This table gives calculated volumes per atom of 14 crystals of space group R-3c. The calculations were done with PBE in the unnamed plane-wave code. Unlike the other values, the mean atomic mass comes directly from the formula.

<table>
<tr><th>crystal</th><th>volume per atom (Å³)</th><th>mean atomic mass (u)</th></tr>
<tr><td>In3As2</td><td>28.97</td><td>99</td></tr>
<tr><td>Pb3Se</td><td>31.97</td><td>175</td></tr>
<tr><td>V2O3</td><td>9.73</td><td>30</td></tr>
<tr><td>Be2B3</td><td>7.20</td><td>10</td></tr>
<tr><td>Be3Br2</td><td>22.97</td><td>37</td></tr>
<tr><td>Al4Co</td><td>15.49</td><td>33</td></tr>
<tr><td>Sn3Se2</td><td>28.57</td><td>103</td></tr>
<tr><td>Zn2Sb3</td><td>25.57</td><td>99</td></tr>
<tr><td>Mg3H2</td><td>13.80</td><td>15</td></tr>
<tr><td>Rh</td><td>14.54</td><td>103</td></tr>
<tr><td>Se</td><td>26.19</td><td>79</td></tr>
<tr><td>Ti2Cl3</td><td>18.00</td><td>40</td></tr>
<tr><td>Be3I2</td><td>27.41</td><td>56</td></tr>
<tr><td>Pt2C3</td><td>11.59</td><td>85</td></tr>
</table>

The largest volume per atom belongs to Pb3Se with 31.97 Å³, the smallest volume per atom to Be2B3 with 7.20 Å³. Crystals with larger volumes per atom mostly have higher mean atomic masses as well. Compare Be3I2 and Rh. With 27.41 Å³, the volume per atom of Be3I2 is larger than the 14.54 Å³ of Rh, yet its mean atomic mass, 56 u, is lower than 103 u. A further case is Be3Br2 against Pt2C3. Although Be3Br2 has the larger volume per atom (22.97 Å³ versus 11.59 Å³), its mean atomic mass is lower, at 37 u compared with 85 u for Pt2C3. Averaged over the 3 crystals that contain selenium, the volume per atom is 28.91 Å³. For the remaining crystals it is 17.75 Å³.